# Table of electronic permittivity, minimum optical phonon frequency and birefringence for crystals of space group I-42m that contain oxygen

Calculations with PBEsol, performed in VASP 6.6.1, provide the electronic permittivity, minimum optical phonon frequency and birefringence of the 7 crystals of space group I-42m that contain oxygen tabulated below.

<table>
<tr><th>crystal</th><th>electronic relative permittivity</th><th>min. optical phonon at Γ (cm⁻¹)</th><th>birefringence, extraordinary less ordinary index</th></tr>
<tr><td>Na3NbO8</td><td>2.91</td><td>−58.5</td><td>0.0479</td></tr>
<tr><td>Rb3NbO8</td><td>2.84</td><td>33.0</td><td>−0.0056</td></tr>
<tr><td>SrCaTi2O6</td><td>6.36</td><td>−81.9</td><td>0.0119</td></tr>
<tr><td>Li3NbO8</td><td>3.22</td><td>−57.9</td><td>0.0275</td></tr>
<tr><td>Cs3NbO8</td><td>3.04</td><td>35.2</td><td>−0.0009</td></tr>
<tr><td>K3NbO8</td><td>2.82</td><td>29.1</td><td>0.0006</td></tr>
<tr><td>Hf3TiO8</td><td>5.47</td><td>68.9</td><td>−0.1332</td></tr>
</table>

Of all crystals listed, Hf3TiO8 shows the highest minimum optical phonon frequency (68.9 cm⁻¹). At the other end of the range stands SrCaTi2O6, with −81.9 cm⁻¹. Ordering the crystals by minimum optical phonon frequency shows that the birefringence mostly runs the other way. Those with a higher minimum optical phonon frequency usually have a lower birefringence. Against this tendency, Na3NbO8 has a higher minimum optical phonon frequency than SrCaTi2O6 (−58.5 cm⁻¹ and −81.9 cm⁻¹) but a higher birefringence (0.0479 and 0.0119). By convention, imaginary phonon frequencies appear in the table with a negative sign. A structure exhibiting one or more of them is not stable in its present form.